Calculations with PBE in CP2K give the formation energies shown here. The set holds 19 crystals that contain antimony. The calculations do not give the mean atomic mass. It follows directly from the formula.

```
crystal,structure,mean atomic mass (u),formation energy (eV/atom)
NaNbSb2O6,P4mm,45.5,-1.594
Ga3SbN4,Pm,48.4,0.035
Al4Sb2PN,R3m,49.6,-0.178
AlSbP2,R3m,52.7,-0.092
Nb5SbO6,I4/mmm,56.9,-1.683
B5Sb3As2,R3m,56.9,0.301
RbSb2S4,P-1,65.3,-0.499
Lu2InSbO6,R3,68.3,-2.324
Zr3Fe4Sb2,P-62m,82.3,-0.236
Ga2In3Sb2As3,R3m,95.2,-0.197
Y3Sb2As,Immm,97.5,-1.308
In6SbAs5,P3m1,98.8,-0.213
Ga2In4Sb3As3,Cm,99.1,-0.154
BaCaSb4,Pm,110.7,-0.661
AgSbTe2,R3m,121.2,0.010
Ba4Zn2BiSb3,Cm,125.4,-0.864
La2Sb,I4/mmm,133.2,-0.900
Bi5SbAs6,Cm,134.7,0.059
AuSbTe2,R3m,143.5,0.098
```

In this table, mean atomic mass and formation energy show no clear relation. Compare Y3Sb2As with In6SbAs5. Their mean atomic mass values, 97.5 u and 98.8 u, nearly match. Their formation energy values, -1.308 eV/atom and -0.213 eV/atom, clearly do not.